The density of states near the Fermi level and defect formation energy shown here for 10 point defects in crystals that contain gallium come from PBEsol calculations run in VASP 6.6.1.

<table>
<tr><th>crystal</th><th>crystal structure</th><th>defect</th><th>DOS within 0.4 eV of the Fermi level (states/eV per atom)</th><th>defect formation energy (eV)</th></tr>
<tr><td>GaBSb2</td><td>R3m</td><td>Sb-on-B antisite, cell of 28 atoms</td><td>0.147</td><td>0.16</td></tr>
<tr><td>Al2Ga</td><td>C2/c</td><td>Al vacancy (site 2 of 2), cell of 35 atoms</td><td>0.403</td><td>0.42</td></tr>
<tr><td>Al7Ga</td><td>Cmmm</td><td>Ga vacancy, cell of 31 atoms</td><td>0.409</td><td>0.62</td></tr>
<tr><td>GaInBAs3</td><td>P3m1</td><td>As vacancy (next to 3 B and 1 In), cell of 23 atoms</td><td>0.127</td><td>0.71</td></tr>
<tr><td>Ga2AsN</td><td>P3m1</td><td>Ga-on-As antisite, cell of 36 atoms</td><td>0.132</td><td>0.72</td></tr>
<tr><td>Ga2InB2Sb5</td><td>R3m</td><td>Ga vacancy (site 2 of 2), cell of 29 atoms</td><td>0.238</td><td>0.88</td></tr>
<tr><td>GaB2As3</td><td>P3m1</td><td>B-on-As antisite (site 5 of 6), cell of 36 atoms</td><td>0.118</td><td>1.62</td></tr>
<tr><td>Al2Ga2Sb3P</td><td>R3m</td><td>P vacancy, cell of 31 atoms</td><td>0.154</td><td>2.39</td></tr>
<tr><td>GaMoAs</td><td>Fmm2</td><td>Mo-on-As antisite, +0.8% biaxial strain in the (110) plane, cell of 27 atoms</td><td>0.413</td><td>2.44</td></tr>
<tr><td>AlGa4Sb3As2</td><td>R3m</td><td>Ga vacancy (site 1 of 4), cell of 29 atoms</td><td>0.274</td><td>2.68</td></tr>
</table>

For this set, the density of states near the Fermi level and the defect formation energy look largely unrelated. The Ga vacancy in Al7Ga and the Mo-on-As antisite in GaMoAs have nearly the same density of states near the Fermi level (0.409 states/eV per atom and 0.413 states/eV per atom), but clearly different values of defect formation energy: 0.62 eV and 2.44 eV. The density of states near the Fermi level ranges from 0.118 states/eV per atom for the B-on-As antisite in GaB2As3 up to 0.413 states/eV per atom for the Mo-on-As antisite in GaMoAs. On average, the density of states near the Fermi level is 0.158 states/eV per atom for the 4 crystals that contain boron and 0.297 states/eV per atom for the rest. The defects are neutral, and their energies are for atoms exchanged with the pure elements.